For 8 crystals of space group Cmmm I computed the band gaps using r2SCAN as implemented in VASP. The values are collected below. I used structures relaxed with LDA as input for these calculations. Unlike the other columns, the mean atomic mass needs no calculation, since the formula fixes it.

| crystal | mean atomic mass (u) | band gap (eV) |
|---|---|---|
| Re3MoO12 | 53 | 0.000 |
| TaV2W3 | 139 | 0.000 |
| AgAuPd2 | 129 | 0.000 |
| Ti4Si3Ge | 44 | 0.000 |
| W3MoO12 | 52 | 0.546 |
| Mg6ZnCdSe8 | 60 | 0.836 |
| Mg6ZnCdS8 | 36 | 1.526 |
| Mg6ZnCdO8 | 28 | 2.644 |

On the whole, the mean atomic mass is lower where the band gap is larger. Compare Mg6ZnCdSe8 with Ti4Si3Ge: the first has the larger band gap (0.836 eV against 0.000 eV) and still the higher mean atomic mass (60 u against 44 u).